**Calculated effective electron masses of crystals that contain germanium**

I calculated effective electron masses for 10 crystals that contain germanium with PBE+D3, using CP2K. The results are collected in the table below. Unlike the other values, the mean atomic mass follows from the formula alone.

```
crystal          mean atomic mass (u)  electron mass (mₑ)
GeSnF8 (C2/m)                   34.33                 0.6
ZnGeO3 (R3c)                    37.20                 0.2
SiGeSn2O8 (P1)                  38.84                 0.6
ZnGeN2 (Pna2_1)                 41.51                 0.2
GePbF8 (C2/m)                   43.18                 0.8
CaGaGeH (P3m1)                  45.86                 0.2
GeSn3O8 (P2/m)                  46.40                 0.3
MgGeSn2N4 (C2)                  48.80                 0.5
BaGeO3 (R32)                    51.59                 0.4
PbGeO3 (R32)                    65.57                 0.6
```

I see no clear relation between the effective electron mass and the mean atomic mass in this table.